Here we have 7 point defects in crystals that contain carbon, and for each one the table lists the maximum atomic spin moment and maximum gap near the Fermi level, all calculated with LDA in GPAW 26.7.0. One thing to keep in mind is that the structures were relaxed beforehand with a different method, PBEsol.

```
crystal    crystal structure                                               defect  max. spin moment of an atom (μB)  max. gap near the Fermi level (eV)
TiSiC2                  P3m1  C vacancy (next to 3 Si and 1 Ti), cell of 35 atoms                             0.000                                 0.5
GeC3O8                    C2                           Ga-doped, cell of 24 atoms                             0.101                                 4.2
CaH2CClO3               C2/m                    Li interstitial, cell of 33 atoms                             0.101                                 3.1
Si2CO6                    C2                                                25% B                             0.124                                 6.0
SiC                 wurtzite                         Si vacancy, cell of 47 atoms                             0.145                                 1.5
SnC3O8                    C2                           Ga-doped, cell of 24 atoms                             0.215                                 1.8
Pb2CBr2O3             P4/mbm                           Se-doped, cell of 32 atoms                             0.243                                 2.1
```

If we look down the maximum gap near the Fermi level column, Si2CO6 with 25% B has the largest maximum gap near the Fermi level, 6.0 eV, while the C vacancy in TiSiC2 has the smallest maximum gap near the Fermi level, 0.5 eV. As for maximum gap near the Fermi level and maximum atomic spin moment, I can't see a clear link between them in these numbers.